**Formation energy and maximum zone-centre phonon frequency without LO shift in a set of crystals that contain cadmium**

For 15 crystals that contain cadmium, the formation energy and maximum zone-centre phonon frequency without LO shift were calculated with SevenNet-0 using SevenNet, and the results are collected in the table below. Unlike the other columns, the mean atomic mass is taken from the formula rather than from the calculations.

| crystal | formation energy (eV/atom) | mean atomic mass (u) | max. phonon at Γ, no LO shift (cm⁻¹) |
|---|---|---|---|
| CdSi2SnO6 (C2/c) | -2.151 | 38.33 | 967.7 |
| HfCd2PbO6 (I4/m) | -1.633 | 70.65 | 783.3 |
| CaZnCd2O4 (Pm) | -1.584 | 49.28 | 475.9 |
| MgCdSn2O4 (P3m1) | -1.340 | 54.77 | 454.5 |
| Cd2SeSO8 (Amm2) | -1.145 | 38.65 | 1093.9 |
| Cd2AsF (P-6m2) | -0.788 | 79.69 | 191.2 |
| Cd3Se2S (I-4m2) | -0.632 | 87.87 | 238.7 |
| Cd5TeSe2S2 (I-4m2) | -0.594 | 91.17 | 241.2 |
| CdPbSeS (R3m) | -0.524 | 107.66 | 206.9 |
| Cd2AsBr (P3m1) | -0.398 | 94.91 | 197.4 |
| CdSn2Pb3Te6 (Cmmm) | -0.374 | 144.75 | 113.0 |
| LaCeCd3Pb3 (P-4m2) | -0.351 | 154.73 | 94.2 |
| Sc4CdPb (P-6m2) | -0.314 | 83.24 | 194.0 |
| Mn3CdTe4 (P-3m1) | -0.143 | 98.45 | 135.0 |
| Zn11Cd (Pmm2) | 0.023 | 69.30 | 169.6 |

The formation energy and the maximum zone-centre phonon frequency without LO shift broadly move in opposite directions: entries whose formation energy is higher mostly have a maximum zone-centre phonon frequency without LO shift that is lower. An exception is CdPbSeS compared with Cd2AsF: although the formation energy of CdPbSeS is higher (-0.524 eV/atom against -0.788 eV/atom), its maximum zone-centre phonon frequency without LO shift is higher (206.9 cm⁻¹ against 191.2 cm⁻¹).